**Crystals of space group Pm compared by density and volume per atom**

The table lists the density and volume per atom of 9 crystals of space group Pm, calculated with PBEsol in VASP. The mean atomic mass is not a calculated result. It follows directly from the chemical formula.

```json
[
  {"crystal": "ZrTi2GeO8", "density (g/cm³)": 3.13, "volume per atom (Å³)": 17.122, "mean atomic mass (u)": 32.30},
  {"crystal": "Al2Cu2SO3", "density (g/cm³)": 4.87, "volume per atom (Å³)": 11.128, "mean atomic mass (u)": 32.64},
  {"crystal": "CuSbTe2O8", "density (g/cm³)": 4.84, "volume per atom (Å³)": 16.238, "mean atomic mass (u)": 47.37},
  {"crystal": "MgZn3Cd4O8", "density (g/cm³)": 5.96, "volume per atom (Å³)": 13.904, "mean atomic mass (u)": 49.88},
  {"crystal": "Co3IrSi3Ge", "density (g/cm³)": 8.86, "volume per atom (Å³)": 12.319, "mean atomic mass (u)": 65.74},
  {"crystal": "Ga2InBAs4", "density (g/cm³)": 5.46, "volume per atom (Å³)": 21.465, "mean atomic mass (u)": 70.60},
  {"crystal": "NiPtRu2Si4", "density (g/cm³)": 8.87, "volume per atom (Å³)": 13.299, "mean atomic mass (u)": 71.03},
  {"crystal": "Ga3InSb2As2", "density (g/cm³)": 5.53, "volume per atom (Å³)": 26.917, "mean atomic mass (u)": 89.67},
  {"crystal": "In2CuSn", "density (g/cm³)": 7.93, "volume per atom (Å³)": 21.561, "mean atomic mass (u)": 102.97}
]
```

NiPtRu2Si4 has the highest density in the table (8.87 g/cm³). The lowest density is found for ZrTi2GeO8 (3.13 g/cm³). In most of the table, where the mean atomic mass is higher, the density is higher as well. The tendency does not hold for Ga3InSb2As2 and Co3IrSi3Ge. The mean atomic mass of Ga3InSb2As2, 89.67 u, is higher than that of Co3IrSi3Ge, 65.74 u, but its density, 5.53 g/cm³, is lower than the 8.86 g/cm³ of Co3IrSi3Ge. The atoms of Ga3InSb2As2 are heavier, yet Ga3InSb2As2 is less dense than Co3IrSi3Ge. The reason is the volume per atom: 26.917 Å³ for Ga3InSb2As2 against 12.319 Å³ for Co3IrSi3Ge. Density is mean atomic mass divided by volume per atom, so the extra volume more than offsets the extra mass. Likewise, Ga2InBAs4 has a higher mean atomic mass than MgZn3Cd4O8 (70.60 u versus 49.88 u), while the density of Ga2InBAs4 is lower (5.46 g/cm³ versus 5.96 g/cm³). The lower density of Ga2InBAs4 despite its heavier atoms follows from its volume per atom of 21.465 Å³, against 13.904 Å³ for MgZn3Cd4O8. Density equals mean atomic mass divided by volume per atom, and here the volume ratio exceeds the mass ratio. Whether every crystal listed here can actually be made is not settled by such calculations, and some are known only on paper.